### Distance to the site's neighbours, change in volume per atom and maximum gap near the Fermi level of point defects in crystals that contain sulfur

Using VASP at the PBE level, we calculated the distance to the site's neighbours, change in volume per atom and maximum gap near the Fermi level of 16 point defects in crystals that contain sulfur. The values are listed below.

| crystal | crystal structure | defect | mean distance to neighbours (Å) | change in volume (%) | max. gap near the Fermi level (eV) |
|---|---|---|---|---|---|
| Mg2SeS | P-4m2 | Sb-doped, cell of 32 atoms | 2.77 | 1.9 | 1.432 |
| Zn2SeS | Pmn2_1 | 12.5% As | 2.41 | 0.9 | 1.248 |
| Cd8Te3SeS4 | P3m1 | 12.5% P | 2.52 | −0.3 | 0.251 |
| MgZn2Cd3S6 | P3m1 | Li-doped, cell of 36 atoms | 2.41 | −1.6 | 1.461 |
| CsLaS2 | R-3m | Cl-doped, cell of 28 atoms | 3.11 | −0.3 | 2.540 |
| LaCuSO | P4/nmm | Te-doped, cell of 32 atoms | 2.68 | 2.8 | 1.615 |
| WSBr | F-43m | 25% Te | 2.82 | 2.6 | 0.288 |
| Be4Se3S | P-43m | Bi-doped, cell of 32 atoms | 2.46 | 3.5 | 1.770 |
| CdSbS2Cl | Pnma | 12.5% Se | 2.68 | 0.2 | 1.510 |
| Zn2CdS3 | P3m1 | Al-doped, cell of 36 atoms | 2.32 | 1.3 | 1.136 |
| Zn4Te3S | P-43m | 6.25% Cu | 2.53 | −1.0 | 0.853 |
| Cd2HgSeS2 | P3m1 | Al-doped, cell of 24 atoms | 2.41 | −1.0 | 0.363 |
| ZnS | zinc blende | 25% N | 1.98 | −12.1 | 1.578 |
| PbS | I4/mmm | 25% Sb, −0.5% biaxial strain in the (001) plane | 2.94 | −1.3 | 0.345 |
| KZrCuS3 | Cmcm | Pb-doped, cell of 36 atoms | 2.68 | 4.8 | 0.796 |
| Zn4CdS5 | R3m | 20% N | 2.34 | −4.9 | 0.446 |

The largest maximum gap near the Fermi level here is that of Cl-doped CsLaS2, 2.540 eV, and the smallest is found for Cd8Te3SeS4 with 12.5% P, 0.251 eV. No clear trend links the maximum gap near the Fermi level to the change in volume per atom in these results.